**Antimony vacancies: maximum shift of a host atom, defect formation energy and outward shift of the neighbours**

We worked through 17 antimony vacancies in UPET 0.3.1, computing the maximum shift of a host atom, defect formation energy and outward shift of the neighbours of each with PET-OMat-S+D3(BJ), and the results went into the table below.

```
crystal,crystal structure,defect,max. shift of a host atom (Å),defect formation energy (eV),mean outward shift of neighbours (Å)
Al2SbAs,P-4m2,"Sb vacancy, cell of 31 atoms",0.668,2.477,-0.5
Al5GaSb6,P3m1,"Sb vacancy (site 4 of 6), cell of 47 atoms",1.056,2.797,-0.5
AlInBiSb,R3m,"Sb vacancy, cell of 27 atoms",0.637,2.101,-0.4
GaSb,zinc blende,"Sb vacancy, cell of 31 atoms",0.567,2.701,-0.6
BiSbN2F2,C2/c,"Sb vacancy, cell of 23 atoms",0.785,7.864,0.4
BiSb3Te4Se2,–,"Sb vacancy (next to 3 Se and 3 Te), sheet, cell of 19 atoms",0.342,2.135,-0.1
Sb6Te8S,C2/m,"Sb vacancy (next to 6 Te), cell of 29 atoms",0.300,1.149,-0.1
GaAlSb2,P3m1,"Sb vacancy (site 1 of 6), cell of 35 atoms",0.702,2.759,-0.5
Sb2Te3,R-3m,"Sb vacancy, cell of 34 atoms",0.150,1.156,0.0
Ga3SbAs2,P3m1,"Sb vacancy, cell of 23 atoms",0.736,2.268,-0.2
SbS,P-3m1,"Sb vacancy (site 1 of 3), cell of 35 atoms",0.372,0.897,0.0
BiSb3Te5Se,Cm,"Sb vacancy (site 3 of 3), cell of 29 atoms",0.209,1.425,0.0
Sb4Te3Se2S,–,"Sb vacancy (next to 2 S, 3 Se and 1 Te), sheet, cell of 19 atoms",0.395,1.763,0.0
Al3In2Sb5,R3m,"Sb vacancy (site 3 of 5), cell of 29 atoms",1.431,2.864,-0.4
Al2GaSb2As,Imm2,"Sb vacancy, cell of 29 atoms",0.674,2.957,-0.3
Sb2Se3,Pnma,"Sb vacancy (6-fold site), cell of 39 atoms",0.267,2.115,0.0
NaSbTe2,R-3m,"Sb vacancy, cell of 27 atoms",0.084,2.432,0.0
```

For maximum shift of a host atom, the range ran from 0.084 Å for the Sb vacancy in NaSbTe2 up to 1.431 Å for the Sb vacancy in Al3In2Sb5. On the whole, maximum shift of a host atom and defect formation energy moved together here. Where the maximum shift of a host atom was larger, the defect formation energy was mostly higher. Take the Sb vacancy in SbS and the Sb vacancy in NaSbTe2. The Sb vacancy in SbS had a larger maximum shift of a host atom (0.372 Å vs. 0.084 Å) but a lower defect formation energy (0.897 eV vs. 2.432 eV), which went against the trend. Among the 6 crystals that contain aluminium, the average maximum shift of a host atom was 0.861 Å, against 0.382 Å among all the others. Each defect was neutral, and its energy counted atoms as exchanged with the pure elements.